For 14 crystals of space group Cmmm, formation energy, mean nearest-neighbour distance and density were computed at the PBEsol level using the unnamed code and are summarized in the table. The mean atomic masses listed are formula-based values, not calculation results.

| crystal | formation energy (eV/atom) | mean nearest-neighbour distance (Å) | density (g/cm³) | mean atomic mass (u) |
|---|---|---|---|---|
| NiCu9Pt2 | -0.07 | 2.52 | 11.85 | 85 |
| ZrTi2N | -1.11 | 2.10 | 5.67 | 50 |
| NbGe3O8 | -1.52 | 1.98 | 6.38 | 37 |
| ZrTi2O | -1.52 | 2.13 | 5.85 | 51 |
| NbSi3O8 | -2.01 | 1.84 | 4.79 | 25 |
| ErWO4 | -2.62 | 1.99 | 8.94 | 69 |
| Ti3NbO8 | -2.79 | 2.08 | 5.39 | 30 |
| Hf3GeO8 | -2.86 | 2.13 | 9.86 | 61 |
| Sr3Ca3V4O14 | -2.86 | 2.04 | 4.82 | 34 |
| Ta2O5 | -2.88 | 1.93 | 7.61 | 63 |
| Hf3SnO8 | -2.99 | 2.18 | 10.05 | 65 |
| Hf3NbO8 | -3.20 | 2.16 | 9.92 | 63 |
| Hf3TiO8 | -3.32 | 2.13 | 9.55 | 59 |
| ZrHf3O8 | -3.49 | 2.18 | 9.74 | 63 |

The density of NiCu9Pt2, 11.85 g/cm³, is the maximum of the set. The minimum, 4.79 g/cm³, belongs to NbSi3O8. Crystals with a higher density tend to have a higher mean atomic mass.

For Hf3GeO8 and ErWO4 the trend does not hold: Hf3GeO8 has the higher density (9.86 g/cm³, 8.94 g/cm³ for ErWO4), and its mean atomic mass of 61 u is lower than the 69 u of ErWO4. Despite heavier atoms, ErWO4 falls below Hf3GeO8 in density. This follows from the larger volume per atom, 12.8 Å³ against 10.3 Å³, as density is the ratio of mean atomic mass to volume per atom. The tendency is also broken by Hf3TiO8 relative to Ta2O5: density of 9.55 g/cm³ against 7.61 g/cm³, but mean atomic mass of 59 u against 63 u, so the mean atomic mass of Hf3TiO8 is lower despite its higher density. Ta2O5 is the less dense of the two even though its atoms are heavier. The reason is volume: its volume per atom is 13.8 Å³, compared with 10.3 Å³ for Hf3TiO8, and density equals mean atomic mass divided by volume per atom. Mean density: 9.82 g/cm³ for the 5 crystals that contain hafnium, 6.81 g/cm³ for the rest.